# Calculated density of states near the Fermi level and maximum atomic spin moment for point defects in crystals that contain nitrogen

For 9 point defects in crystals that contain nitrogen I calculated the density of states near the Fermi level and maximum atomic spin moment with PBEsol, using VASP 6.6.1. The results are in the table.

```
crystal    crystal structure                             defect  DOS within 0.4 eV of the Fermi level (states/eV per atom)  max. spin moment of an atom (μB)
Ti2CrN3                P-3m1         Mo-doped, cell of 24 atoms                                                       0.45                               2.3
Mg4VN4                 P-43m                            6.25% C                                                       0.30                               0.9
ScV2BrN2               P-6m2  Br interstitial, cell of 25 atoms                                                       0.62                               1.3
In5As3N2                 R3m         Fe-doped, cell of 30 atoms                                                       0.25                               3.4
TiCrN2                P4/mmm         Fe-doped, cell of 32 atoms                                                       0.47                               2.7
VWN2                   P-6m2                           16.7% Co                                                       0.43                               1.0
MgMnMo2N4              P-3m1         Cd-doped, cell of 32 atoms                                                       0.29                               1.8
VMoN2                   P3m1                           12.5% Fe                                                       0.45                               2.0
CrMo3N4                P-3m1   O interstitial, cell of 33 atoms                                                       0.45                               1.2
```

I see no clear relation between maximum atomic spin moment and density of states near the Fermi level in this table. I get the highest density of states near the Fermi level for the Br interstitial in ScV2BrN2, at 0.62 states/eV per atom, and the lowest density of states near the Fermi level for Fe-doped In5As3N2, at 0.25 states/eV per atom.